# Calculated mean nearest-neighbour distance, longitudinal speed of sound and maximum zone-centre phonon frequency without LO shift for crystals of two elements

The table lists the mean nearest-neighbour distance, longitudinal speed of sound and maximum zone-centre phonon frequency without LO shift of 10 crystals of two elements, calculated with PBE+D3(BJ) in GPAW 26.7.0.

```
crystal    structure  mean nearest-neighbour distance (Å)  longitudinal speed of sound (km/s)  max. phonon at Γ, no LO shift (cm⁻¹)
ZnO         wurtzite                               1.9848                                 5.8                                   527
NaZn3     Cu3Au type                               2.8746                                 3.6                                   249
LiCl       rock salt                               2.5168                                 5.8                                   225
GaSb     zinc blende                               2.6530                                 4.1                                   224
PtSe2      CdI2 type                               2.5267                                 3.6                                   216
CdSe        wurtzite                               2.6413                                 3.5                                   186
PtTe2      CdI2 type                               2.7011                                 3.5                                   170
LiI        rock salt                               2.9323                                 3.3                                   167
CuI         wurtzite                               2.5941                                 3.3                                   156
HgTe     zinc blende                               2.8336                                 2.7                                   109
```

Crystals with a higher longitudinal speed of sound tend to have a higher maximum zone-centre phonon frequency without LO shift, though not in every case. Compared with NaZn3, GaSb has the higher longitudinal speed of sound (4.1 km/s against 3.6 km/s) and still the lower maximum zone-centre phonon frequency without LO shift (224 cm⁻¹ against 249 cm⁻¹).